Calculations with CHGNet 0.3.0 in the chgnet package were carried out for 14 crystals of three elements. The resulting mean nearest-neighbour distance and density are summarized in the table. No calculation is required for the mean atomic mass, which is determined by the formula.

\begin{tabular}{lrrrr}
\hline
crystal & structure & mean nearest-neighbour distance (Å) & mean atomic mass (u) & density (g/cm³) \\
\hline
AlBN2 & Cm & 1.5768 & 16 & 3.107 \\
Cs2SiF6 & Fm-3m & 2.0596 & 45 & 3.697 \\
SrMgF4 & Cmc2\_1 & 2.0747 & 31 & 3.732 \\
Si3GeC2 & Cc & 1.9800 & 30 & 3.791 \\
CrSnF6 & R-3 & 1.9969 & 36 & 4.088 \\
InAlSb2 & P-4m2 & 2.7536 & 96 & 4.809 \\
CaCdO2 & P4/mmm & 2.2827 & 46 & 5.208 \\
ZnCdSe2 & P3m1 & 2.5298 & 84 & 5.242 \\
CdSnO3 & R32 & 2.1367 & 56 & 6.879 \\
Mn3Co3Sn2 & Amm2 & 2.4714 & 72 & 8.634 \\
YAuSn & half-Heusler & 2.9242 & 135 & 8.726 \\
HfNb4N5 & Immm & 2.2104 & 62 & 9.234 \\
In2Ni3Bi2 & C2/m & 2.6470 & 118 & 9.865 \\
Hf4CoP & P4/mcc & 2.6862 & 134 & 12.236 \\
\hline
\end{tabular}

The density is highest for Hf4CoP (12.236 g/cm³) and lowest for AlBN2 (3.107 g/cm³). A broad positive relation between density and mean atomic mass is seen: the crystals with a higher density mostly show a higher mean atomic mass. Counter to the trend, CdSnO3 shows a mean atomic mass of 56 u, which is lower than the 96 u found for InAlSb2, even though CdSnO3 has the higher density (6.879 g/cm³ against 4.809 g/cm³). Although the atoms of InAlSb2 are heavier, it is less dense than CdSnO3. This is explained by the room they take up, with a volume per atom of 33.3 Å³ against 13.5 Å³. The 3 crystals that contain fluorine have a mean density of 3.839 g/cm³, compared with 7.066 g/cm³ for the remaining crystals. Nearly matching densities (8.634 g/cm³ and 8.726 g/cm³) are found for Mn3Co3Sn2 and YAuSn, yet their mean atomic masses of 72 u and 135 u are clearly distinct.